### Elastic constant C33, elastic constant C13, elastic constant C11 and density of crystals that contain arsenic

Here we look at 13 crystals that contain arsenic. For each one, the table gives the elastic constant C33, elastic constant C13, elastic constant C11 and density, calculated with MACE-MPA-0 using MACE 0.3.16.

\begin{tabular}{lrrrr}
\hline
crystal & C33 (GPa) & C13 (GPa) & C11 (GPa) & density (g/cm³) \\
\hline
NbAs (I4\_1md) & 226 & 115.62 & 324 & 8.0 \\
HgAs2O6 (P-31m) & 153 & 69.68 & 272 & 6.8 \\
Al4BiAs3O12 (R3m) & 148 & 16.74 & 242 & 5.1 \\
GaFeSbAsO6 (R3) & 115 & 25.69 & 181 & 5.1 \\
InAsO3 (R3m) & 94 & 41.69 & 150 & 4.9 \\
SrNiWAs2 (I-4m2) & 91 & 55.40 & 114 & 7.8 \\
Al2In3As3P2 (R3m) & 119 & 38.21 & 112 & 4.4 \\
Ga5InAs4P2 (R3) & 137 & 32.85 & 111 & 4.8 \\
AlGa5Sb3As3 (P3m1) & 117 & 28.77 & 90 & 5.0 \\
TbCdAs (P-6m2) & 110 & 41.00 & 87 & 8.3 \\
Al5Sb4As (I-4) & 79 & 43.17 & 85 & 4.1 \\
MgGeAs2 (I-42d) & 60 & 47.58 & 81 & 4.0 \\
Na3AsH6O7 (R3) & 92 & 25.80 & 65 & 2.6 \\
\hline
\end{tabular}

The elastic constant C11 and the density tend to go together here. In most cases, a crystal whose elastic constant C11 is higher also has a density that is higher, although there can be exceptions. InAsO3 does not follow this pattern. Its elastic constant C11 of 150 GPa is higher than the 87 GPa of TbCdAs, yet its density, 4.9 g/cm³, is lower than that of TbCdAs (8.3 g/cm³). We find another exception in Al4BiAs3O12 and SrNiWAs2. Although the elastic constant C11 is higher for Al4BiAs3O12 (242 GPa) than for SrNiWAs2 (114 GPa), the density of Al4BiAs3O12, 5.1 g/cm³, is lower than that of SrNiWAs2, which is 7.8 g/cm³. SrNiWAs2 and Al2In3As3P2 have nearly the same elastic constant C11, 114 GPa and 112 GPa, but their density differs clearly: 7.8 g/cm³ against 4.4 g/cm³.